We look at 7 crystals of four elements. The table gives their volume per atom and elastic constant C12. The values were calculated in UPET 0.3.1 with PET-MAD-S 1.6. Keep in mind that calculations of this kind cannot tell us whether every crystal here can be made. Some are known only on paper.

```
crystal     structure  volume per atom (Å³)  C12 (GPa)
K2Sn2SbP         P3m1                  33.0       17.5
TiTl2CdTe4      I-42m                  32.8       15.8
ZnSnTeSe       P4/mmm                  25.5       46.5
SrPd2AsP         I4mm                  18.8       40.7
ZrHf2AsC          R3m                  17.8       57.9
BaGaCuF6         P312                  15.9       66.0
AlCuAgPd        F-43m                  14.3      130.5
```

Crystals with a larger volume per atom mostly have a lower elastic constant C12. The trend has exceptions. One is K2Sn2SbP. Its volume per atom is 33.0 Å³, above the 32.8 Å³ of TiTl2CdTe4. But its elastic constant C12, 17.5 GPa, is higher than the 15.8 GPa of TiTl2CdTe4. K2Sn2SbP has the largest volume per atom in the table, 33.0 Å³. The smallest volume per atom belongs to AlCuAgPd, with 14.3 Å³.